### Computed minimum direct gap and effective hole mass for a set of crystals that contain yttrium

The entries of the following table give the minimum direct gap and effective hole mass of 15 crystals that contain yttrium, as computed with LAK in VASP. All structures entering these calculations had previously been relaxed with PBE.

<table>
<tr><th>crystal</th><th>minimum direct gap (eV)</th><th>hole mass (mₑ)</th></tr>
<tr><td>YScN2 (I4_1/amd)</td><td>0.678</td><td>0.4</td></tr>
<tr><td>Y2Sc3N5 (I4/mmm)</td><td>0.719</td><td>0.4</td></tr>
<tr><td>YSc2InN4 (I-4m2)</td><td>1.401</td><td>0.4</td></tr>
<tr><td>Y2Sc4AlN7 (R3m)</td><td>1.512</td><td>0.4</td></tr>
<tr><td>Y2Sc4GaN7 (R3m)</td><td>1.548</td><td>0.6</td></tr>
<tr><td>YScAl2N4 (Pmm2)</td><td>1.609</td><td>0.4</td></tr>
<tr><td>YAlN2 (I4_1/amd)</td><td>1.841</td><td>0.5</td></tr>
<tr><td>YInN2 (I4_1/amd)</td><td>1.980</td><td>0.7</td></tr>
<tr><td>YGaN2 (I4_1/amd)</td><td>2.311</td><td>0.6</td></tr>
<tr><td>Y2TaNbO8 (C2)</td><td>4.475</td><td>1.8</td></tr>
<tr><td>La4Y2O9 (C2/m)</td><td>4.522</td><td>1.9</td></tr>
<tr><td>LaYSc2O6 (R32)</td><td>4.709</td><td>0.9</td></tr>
<tr><td>LaLuY2O6 (P3m1)</td><td>4.773</td><td>1.4</td></tr>
<tr><td>LaLu2YO6 (R32)</td><td>4.776</td><td>0.9</td></tr>
<tr><td>YAlO3 (R-3c)</td><td>5.843</td><td>1.0</td></tr>
</table>

The effective hole mass increases monotonically along YAlN2 0.5 mₑ, YGaN2 0.6 mₑ, YInN2 0.7 mₑ, in which one element is replaced by the next heavier member of its group. Sorting the crystals by minimum direct gap reveals a general tendency for the effective hole mass to be larger where the minimum direct gap is larger.

Comparing LaLu2YO6 with Y2TaNbO8 shows a departure from the tendency: LaLu2YO6 has the larger minimum direct gap (4.776 eV versus 4.475 eV) but the smaller effective hole mass (0.9 mₑ versus 1.8 mₑ). YAlO3 and La4Y2O9 also go against the tendency. Although the minimum direct gap of YAlO3 is larger (5.843 eV compared with 4.522 eV for La4Y2O9), its effective hole mass of 1.0 mₑ is smaller than the 1.9 mₑ found for La4Y2O9. Averaged over the 6 crystals that contain oxygen, the effective hole mass is 1.3 mₑ, compared with 0.5 mₑ for the others. Calculations of this kind do not show whether all of these crystals can actually be made, and some of them exist only on paper.